We consider 12 zirconium-doped crystals. Their substitution energy and density of states near the Fermi level were calculated at the r2SCAN+rVV10 level with the unnamed code and are listed in the table.

```
crystal	crystal structure	defect	substitution energy (eV)	DOS within 0.4 eV of the Fermi level (states/eV per atom)
YB4	P4/mbm	Zr-doped, cell of 40 atoms	1.089	0.11
V7Co	Im-3m	Zr-doped, cell of 32 atoms	1.472	1.24
Sc4InN3	P6_3/mmc	Zr-doped, cell of 48 atoms	0.452	0.25
NiSi2	fluorite	Zr-doped, cell of 24 atoms	2.998	0.35
Ti2Pd	I4/mmm	Zr-doped, cell of 27 atoms	0.212	0.69
Ti3AlC2	P6_3/mmc	Zr-doped, cell of 48 atoms	0.457	0.30
Nb2Ni	I4/mcm	Zr-doped, cell of 24 atoms	-0.083	0.99
NaTiO2	R3m	Zr-doped, cell of 28 atoms	-0.074	0.38
FeNi3	Cu3Au type	Zr-doped, cell of 32 atoms	-0.307	0.57
Ta2GaC	P6_3/mmc	Zr-doped, cell of 32 atoms	-0.633	0.33
Ta5NbN6	Cm	Zr-doped, cell of 24 atoms	-1.223	0.09
CaAl2Ni3	P6/mmm	Zr-doped, cell of 36 atoms	-0.266	0.46
```

The values of the density of states near the Fermi level span a range between Zr-doped Ta5NbN6, at 0.09 states/eV per atom, and Zr-doped V7Co, at 1.24 states/eV per atom. The data give no clear sign that the density of states near the Fermi level depends on the substitution energy.

The energies of the defects, which are neutral, are calculated for exchange of atoms with the pure elements.